We calculated the electron affinity, ionisation energy and minimum direct gap of 7 sheets that contain tungsten with r2SCAN, using GPAW, and collect the results in the table below. All calculations were performed on structures that had previously been relaxed with rev-vdW-DF2.

| crystal | form | electron affinity (eV) | ionisation energy (eV) | minimum direct gap (eV) |
|---|---|---|---|---|
| WS2 | single layer | 3.9 | 5.9 | 2.018 |
| WO2 | turned 180°, O over a hollow | 5.1 | 6.5 | 1.871 |
| WSe2 | single layer | 3.5 | 5.3 | 1.743 |
| WTe2 | parallel, Te over Te | 3.6 | 4.8 | 1.206 |
| WMoTe2Se2 | 2 layers | 3.9 | 5.0 | 1.162 |
| WMoTe4 | 2 layers | 3.8 | 4.9 | 1.116 |
| WTeSe | 4 layers | 3.2 | 3.6 | 0.829 |

In general, the ionisation energy increases with the minimum direct gap, so that a larger minimum direct gap mostly goes along with a higher ionisation energy. For WS2 and WO2 the trend is reversed: WS2 has the larger minimum direct gap of the two (2.018 eV against 1.871 eV), while its ionisation energy is lower (5.9 eV against 6.5 eV). The ionisation energy ranges from 3.6 eV for WTeSe to 6.5 eV for WO2.